## Bulk modulus and Debye temperature for a set of crystals of space group R3 that contain germanium

For 10 crystals of space group R3 that contain germanium, bulk modulus and Debye temperature were calculated with PBEsol using VASP. The results are given below. Mean atomic masses are derived from the formulas, not from the calculations.

```
crystal        mean atomic mass (u)  bulk modulus (GPa)  elastic Debye temperature (K)
Cd2GeSnO6                        51               168.7                          482.8
ZnGeSn2O6                        47               164.3                          412.9
MgZnGeSnO6                       38               166.1                          541.8
HfZn2GeO6                        48               212.2                          538.5
Ba3Al3SiGe2H3                    56                51.7                          359.4
Co3PdSi3Ge                       55               204.8                          482.2
MgCdGe2O6                        38               167.0                          538.2
Sr3Ga3SiGe2H3                    54                53.5                          370.7
Ba2SrAl3Ge3H3                    55                51.3                          358.8
ZnCdSiGeO6                       37               168.4                          476.8
```

Of all entries, MgZnGeSnO6 shows the highest Debye temperature (541.8 K) and Ba2SrAl3Ge3H3 the lowest (358.8 K). The data show a tendency for bulk modulus to increase with Debye temperature: entries with a higher Debye temperature mostly have a higher bulk modulus. Compared with Co3PdSi3Ge, MgZnGeSnO6 has a higher Debye temperature (541.8 K against 482.2 K) but a lower bulk modulus (166.1 GPa against 204.8 GPa), contrary to the tendency. Separating the 3 crystals that contain hydrogen from the others gives mean Debye temperatures of 363.0 K and 496.2 K, respectively.